This table covers 6 crystals that contain boron. It gives their band gaps, calculated with PBE+D3. The program was Quantum ESPRESSO. The atomic positions and cells were relaxed with PBEsol before this step. The mass column needs no calculation. The formula fixes it.

| crystal | structure | mean atomic mass (u) | band gap (eV) |
|---|---|---|---|
| AlBP2 | R3m | 24.93 | 0.47 |
| BP | wurtzite | 20.89 | 1.00 |
| BAs | wurtzite | 42.87 | 1.14 |
| Al2InBSb2AsP | Pmm2 | 66.13 | 0.00 |
| NaLiB2O4 | Pc | 14.44 | 5.01 |
| BN | wurtzite | 12.41 | 5.26 |

In most cases a higher mean atomic mass goes with a smaller band gap. This is a tendency, not a law. Not every pair fits. For BAs the mean atomic mass is 42.87 u and the band gap is 1.14 eV. For AlBP2 they are 24.93 u and 0.47 eV. The band gap of BAs is larger, although its mean atomic mass is higher. The mean band gap is 0.49 eV for the 3 crystals that contain phosphorus, and 3.80 eV for the rest.